### Lattice parameter a, band gap and minimum optical phonon frequency across crystals of space group Pmm2, calculated values

Below are the lattice parameter a, band gap and minimum optical phonon frequency for 10 crystals of space group Pmm2. All values come from PBE+D3(BJ) calculations that I ran in CP2K 2026.2.

```
crystal     a (Å)  band gap (eV)  min. optical phonon at Γ (cm⁻¹)
AlInBiAs    4.355            0.0                             45.8
CdHgTeSe    4.510            0.0                             16.8
GaSbAsN     3.544            0.0                             64.7
GaInSbN     3.279            0.0                             55.3
CdSnTeSe    4.355            0.0                             40.5
Cd3HgSe2S2  4.257            0.3                             24.2
CdPbTeSe    4.493            0.4                             12.8
SrCaPI      4.662            0.7                             20.3
Al4SbAs3    4.096            0.8                             66.5
CdHgPCl     4.506            1.0                             50.0
```

In general, a higher minimum optical phonon frequency goes with a smaller lattice parameter a in this set, with some exceptions. An example against the trend: CdHgPCl has a higher minimum optical phonon frequency than Cd3HgSe2S2, 50.0 cm⁻¹ compared with 24.2 cm⁻¹, and still a larger lattice parameter a, 4.506 Å compared with 4.257 Å. Al4SbAs3 has the highest minimum optical phonon frequency in the table, at 66.5 cm⁻¹, and CdPbTeSe the lowest minimum optical phonon frequency, at 12.8 cm⁻¹.

Band gaps from PBE+D3(BJ) usually underestimate the measured values. I cannot judge from these calculations whether each of these crystals can be made. Some exist only as calculated structures on paper.